What this table holds is the mean nearest-neighbour distance and effective electron mass of 8 single layers. None of it is measured: every value comes from rSCAN calculations run in VASP.

\begin{tabular}{lrr}
\hline
crystal & mean nearest-neighbour distance (Å) & electron mass (mₑ) \\
\hline
BiSbTe2Se & 3.0226 & 0.11 \\
BiSb3Te3Se3 & 2.8945 & 0.12 \\
InBiTe2Se & 2.9636 & 0.27 \\
CuI & 2.6491 & 0.35 \\
InS & 2.5253 & 0.38 \\
CuBr & 2.5013 & 0.41 \\
CuCl & 2.3785 & 0.50 \\
In3BiTe3Se3 & 2.7775 & 0.53 \\
\hline
\end{tabular}

If you run down the column, In3BiTe3Se3 has the largest effective electron mass at 0.53 mₑ, and BiSbTe2Se has the smallest at 0.11 mₑ. On the whole, the larger the mean nearest-neighbour distance, the smaller the effective electron mass, as a rule rather than without fail.

An exception is In3BiTe3Se3: its mean nearest-neighbour distance is larger than that of InS (2.7775 Å against 2.5253 Å), yet its effective electron mass is larger (0.53 mₑ against 0.38 mₑ). Averaged over the 4 crystals that contain selenium, the effective electron mass is 0.26 mₑ. For the remaining ones it is 0.41 mₑ.